### Computed band gaps of selected crystals of space group Pm that contain silicon

The table below lists the band gaps of 12 crystals of space group Pm that contain silicon, calculated with PBE in GPAW with local orbitals. The mean atomic mass needs no calculation, since it follows from the formula alone.

| crystal | band gap (eV) | mean atomic mass (u) |
|---|---|---|
| Si5GeN8 | 3.890 | 23.2 |
| Si3Ge3N8 | 3.069 | 29.6 |
| HfSi5N8 | 2.750 | 30.8 |
| ZrSi5N8 | 2.442 | 24.6 |
| WSiO5 | 2.402 | 41.7 |
| Si5PbN8 | 1.609 | 32.8 |
| Si5Ge3 | 0.340 | 44.8 |
| HfTi3Si4 | 0.000 | 54.3 |
| Pd2Pt2Si3Ge | 0.000 | 95.0 |
| Pd4Si3Ge | 0.000 | 72.8 |
| Pt4Si3Ge | 0.000 | 117.2 |
| Co2PtIrSi4 | 0.000 | 77.2 |

On the whole, the band gap is smaller where the mean atomic mass is higher. Si3Ge3N8 and ZrSi5N8 go against this tendency. The mean atomic mass is higher for Si3Ge3N8 (29.6 u) than for ZrSi5N8 (24.6 u), whereas the band gap of Si3Ge3N8, 3.069 eV, is larger than that of ZrSi5N8, 2.442 eV. The 5 crystals that contain nitrogen have a mean band gap of 2.752 eV, compared with 0.392 eV for the others. Bear in mind that PBE tends to give band gaps below the measured values.